Calculated density of states near the Fermi level and work function for films with (001) faces

Below are the density of states near the Fermi level and work function of 8 films with (001) faces. None of these numbers are measured. They come from optB88-vdW calculations done in CP2K. The atomic positions and cell shapes were taken from a prior PBE relaxation.

```
crystal        crystal structure                    film  DOS within 0.2 eV of the Fermi level (states/eV per atom)  work function (eV)
NbPS(001)                   Immm                  18.0 Å                                                      0.421                5.39
Ge3Se2O4(001)                  –  9 Å, Se at the surface                                                      0.361                5.13
Ge3S2O4(001)                   –   9 Å, S at the surface                                                      0.081                4.80
ZrC(001)               rock salt                  14.1 Å                                                      0.163                4.41
PtBiTe(001)                P2_13                  13.5 Å                                                      0.408                4.37
Ta2C(001)                  Fd-3m                   4.4 Å                                                      0.654                4.27
Mo(001)                      bcc                  15.8 Å                                                      0.832                4.10
CaSi(001)                   Cmcm                   5.8 Å                                                      1.104                3.75
```

Crystals with a larger work function tend to have a lower density of states near the Fermi level, though this is a tendency rather than a strict rule. NbPS(001) goes against this. Its work function is larger than that of ZrC(001) (5.39 eV against 4.41 eV), yet its density of states near the Fermi level is higher (0.421 states/eV per atom against 0.163 states/eV per atom). The highest density of states near the Fermi level in the table belongs to CaSi(001) (1.104 states/eV per atom), and the lowest to Ge3S2O4(001) (0.081 states/eV per atom).